Table of surface energy, mean nearest-neighbour distance and density of states near the Fermi level for films that contain boron

Here we compare 10 films that contain boron. We calculate their surface energy, mean nearest-neighbour distance and density of states near the Fermi level with PBE, using VASP.

```
crystal,crystal structure,film,surface energy (J/m²),mean nearest-neighbour distance (Å),DOS within 0.2 eV of the Fermi level (states/eV per atom)
Fe2CoNiB2(110),Fmm2,7.2 Å,2.36,2.0352,0.8
VB2(11-20),P6/mmm,9.0 Å,3.14,1.9015,0.4
Be2B(111),antifluorite,10.6 Å,1.83,1.9467,0.3
Co2B(101),I4/mcm,6.5 Å,2.67,2.0392,1.2
FeNi3B2(110),Fmm2,3.6 Å,2.20,1.9427,0.8
Fe4B3(001),C2/c,3.7 Å,3.31,1.9192,0.8
LaB6(110),Pm-3m,8.8 Å,2.80,1.8706,0.3
YB6(111),Pm-3m,9.5 Å,1.32,1.7989,0.1
FeB(001),Pnma,6.0 Å,2.73,1.8969,0.6
Ni2B(101),I4/mcm,6.5 Å,2.24,2.0230,0.7
```

Co2B(101) has the highest density of states near the Fermi level in the table, 1.2 states/eV per atom, and YB6(111) has the lowest density of states near the Fermi level, 0.1 states/eV per atom. Where the mean nearest-neighbour distance is larger, the density of states near the Fermi level tends to be higher too. Be2B(111) and FeB(001) break the tendency. The mean nearest-neighbour distance is larger for Be2B(111) (1.9467 Å, against 1.8969 Å), while the density of states near the Fermi level is lower for Be2B(111) (0.3 states/eV per atom, against 0.6 states/eV per atom).